## Calculated minimum direct gap and ionisation energy for films that contain aluminium

Values of minimum direct gap and ionisation energy for 20 films that contain aluminium are given below. They were computed with CP2K using PBE+D3. Input structures: relaxed with PBE.

```json
[
  {"crystal": "AlPO4(001)", "crystal structure": "P2_1", "film": "9.0 Å", "minimum direct gap (eV)": 3.764, "ionisation energy (eV)": 7.808},
  {"crystal": "AlN(110)", "crystal structure": "zinc blende", "film": "12.4 Å", "minimum direct gap (eV)": 2.915, "ionisation energy (eV)": 5.716},
  {"crystal": "Al4AsP3(11-20)", "crystal structure": "R3m", "film": "3.9 Å", "minimum direct gap (eV)": 2.281, "ionisation energy (eV)": 6.162},
  {"crystal": "GaAl3N4(11-20)", "crystal structure": "P3m1", "film": "4.7 Å", "minimum direct gap (eV)": 1.794, "ionisation energy (eV)": 5.451},
  {"crystal": "ZnAlInO4(11-20)", "crystal structure": "R3m", "film": "6.6 Å", "minimum direct gap (eV)": 1.779, "ionisation energy (eV)": 6.293},
  {"crystal": "AlInS3(10-10)", "crystal structure": "R-3", "film": "5.5 Å", "minimum direct gap (eV)": 1.734, "ionisation energy (eV)": 6.384},
  {"crystal": "AlInO3(11-20)", "crystal structure": "R3c", "film": "10.4 Å", "minimum direct gap (eV)": 1.725, "ionisation energy (eV)": 6.746},
  {"crystal": "Al3Ga2As2P3(11-20)", "crystal structure": "R3m", "film": "7.9 Å", "minimum direct gap (eV)": 1.552, "ionisation energy (eV)": 5.533},
  {"crystal": "Al5As4P(11-20)", "crystal structure": "R3m", "film": "8.0 Å", "minimum direct gap (eV)": 1.482, "ionisation energy (eV)": 5.347},
  {"crystal": "GaAlAs2(11-20)", "crystal structure": "R3m", "film": "8.1 Å", "minimum direct gap (eV)": 1.430, "ionisation energy (eV)": 5.204},
  {"crystal": "AlAs(110)", "crystal structure": "zinc blende", "film": "14.2 Å", "minimum direct gap (eV)": 1.414, "ionisation energy (eV)": 5.383},
  {"crystal": "Al2GaSb3(11-20)", "crystal structure": "P3m1", "film": "4.4 Å", "minimum direct gap (eV)": 1.397, "ionisation energy (eV)": 5.025},
  {"crystal": "Al2Ga2InAs5(010)", "crystal structure": "Cm", "film": "8.2 Å", "minimum direct gap (eV)": 1.323, "ionisation energy (eV)": 5.126},
  {"crystal": "AlGaInN3(11-20)", "crystal structure": "P3m1", "film": "6.6 Å", "minimum direct gap (eV)": 1.167, "ionisation energy (eV)": 5.427},
  {"crystal": "Al3Ga3Sb3As2P(10-10)", "crystal structure": "P31m", "film": "12.5 Å", "minimum direct gap (eV)": 1.158, "ionisation energy (eV)": 4.628},
  {"crystal": "AlGaInAs3(010)", "crystal structure": "–", "film": "10 Å, As at the surface", "minimum direct gap (eV)": 0.936, "ionisation energy (eV)": 4.940},
  {"crystal": "Al4InN5(10-10)", "crystal structure": "–", "film": "14 Å, In at the surface", "minimum direct gap (eV)": 0.751, "ionisation energy (eV)": 4.688},
  {"crystal": "Al5Ga5In5Sb6As9(010)", "crystal structure": "–", "film": "10 Å, Sb at the surface", "minimum direct gap (eV)": 0.444, "ionisation energy (eV)": 4.339},
  {"crystal": "Al2Ga2InSb5(100)", "crystal structure": "Imm2", "film": "6.7 Å", "minimum direct gap (eV)": 0.417, "ionisation energy (eV)": 4.708},
  {"crystal": "InAlSb2(11-20)", "crystal structure": "R3m", "film": "6.8 Å", "minimum direct gap (eV)": 0.381, "ionisation energy (eV)": 4.742}
]
```

Among the crystals listed, minimum direct gap is largest for AlPO4(001) and smallest for InAlSb2(11-20), with 3.764 eV and 0.381 eV respectively. Minimum direct gap and ionisation energy tend to rise together across the table. AlN(110) and AlInO3(11-20) do not follow this tendency. The minimum direct gap of AlN(110) is larger (2.915 eV vs. 1.725 eV), yet its ionisation energy is lower than that of AlInO3(11-20) (5.716 eV vs. 6.746 eV). For the 3 entries that contain oxygen, the mean minimum direct gap is 2.423 eV. It is 1.328 eV for all other entries.